For 10 crystals of space group Cmmm that contain bromine, the lattice parameter c, mean nearest-neighbour distance, density and band gap given below were obtained from PBEsol calculations carried out in GPAW 26.7.0.

```
crystal      c (Å)  mean nearest-neighbour distance (Å)  density (g/cm³)  band gap (eV)
Cs2Ca2BrCl5   5.35                               2.9075            3.172            5.0
Rb2Ca2BrCl5   5.31                               2.8594            2.714            4.6
Cs2Ba2BrCl5   5.82                               3.0933            3.088            4.5
K2Ca2BrCl5    5.28                               2.7993            2.234            4.5
K6BrCl5       3.76                               3.2324            2.563            4.4
Rb6BrCl5      3.92                               3.3732            3.547            4.4
LiAlBr4       3.74                               2.5067            3.891            2.4
InTl2Br3      3.89                               3.3680            7.146            1.1
LiAg2Br3      5.63                               2.7932            5.720            0.7
Cs2Sn2BrCl5   5.51                               2.9636            3.684            0.4
```

Density and band gap are negatively correlated in this set: crystals whose density is higher mostly have a smaller band gap. Compared with K6BrCl5, Cs2Ca2BrCl5 combines a higher density (3.172 g/cm³ versus 2.563 g/cm³) with a larger band gap (5.0 eV versus 4.4 eV), contrary to the tendency stated above. For K2Ca2BrCl5 4.5 eV, Rb2Ca2BrCl5 4.6 eV, Cs2Ca2BrCl5 5.0 eV, where only one element changes down a group, each step brings a rise in the band gap.